## Band gap, ionisation energy and electron affinity for a set of films with (100) faces

The table below lists 18 films with (100) faces with their band gap, ionisation energy and electron affinity, all calculated with PBEsol in VASP.

| crystal | crystal structure | film | band gap (eV) | ionisation energy (eV) | electron affinity (eV) |
|---|---|---|---|---|---|
| TiCdCu2S4(100) | I-42m | 10.9 Å | 0.757 | 6.31 | 5.55 |
| CsSrBr3(100) | Pnma | 4.2 Å | 3.808 | 6.14 | 2.33 |
| LiGaO2(100) | Pna2_1 | 5.4 Å | 3.381 | 5.96 | 2.58 |
| Mg3Zn2HgO6(100) | C2 | 14.7 Å | 1.179 | 5.90 | 4.72 |
| ZnO(100) | – | 11 Å, Zn at the surface | 0.961 | 5.69 | 4.73 |
| MgCd4Se4S(100) | Imm2 | 6.4 Å | 1.497 | 5.59 | 4.09 |
| Zn4CdSe5(100) | I-4m2 | 6.1 Å | 1.668 | 5.55 | 3.88 |
| In2SeS(100) | Pmn2_1 | 4.0 Å | 1.228 | 5.47 | 4.24 |
| Ag5Br2Cl3(100) | Immm | 5.9 Å | 0.537 | 5.38 | 4.85 |
| Al2Ga3As2P3(100) | Imm2 | 5.9 Å | 0.223 | 5.32 | 5.09 |
| Ga3SbAs2(100) | Imm2 | 4.1 Å | 1.249 | 5.08 | 3.83 |
| Mg3ZnSn2O6(100) | – | 13 Å, Sn at the surface | 1.712 | 5.03 | 3.32 |
| In3Sb2As(100) | I-4m2 | 9.0 Å | 0.603 | 4.61 | 4.01 |
| Ga3Sb2As(100) | I-4m2 | 10.6 Å | 0.377 | 4.53 | 4.15 |
| GeSn(100) | Pmma | 8.6 Å, H-capped | 0.599 | 4.42 | 3.83 |
| Si2Sn(100) | I4_1/amd | 8.2 Å, H-capped | 0.638 | 4.39 | 3.75 |
| BaZnAsF(100) | P4/nmm | 4.2 Å | 1.055 | 3.94 | 2.88 |
| KC(100) | Immm | 11.7 Å | 2.982 | 3.85 | 0.86 |

The largest band gap in the table belongs to CsSrBr3(100) (3.808 eV), and the smallest to Al2Ga3As2P3(100) (0.223 eV). There is a tendency for a larger band gap to come with a smaller electron affinity, with some exceptions. The trend does not hold for Mg3Zn2HgO6(100) and GeSn(100). The band gap is 1.179 eV for Mg3Zn2HgO6(100) and 0.599 eV for GeSn(100), while the electron affinity is 4.72 eV for Mg3Zn2HgO6(100), which is larger than the 3.83 eV of GeSn(100). The 5 crystals that contain arsenic have a mean band gap of 0.701 eV, compared with 1.611 eV for the others.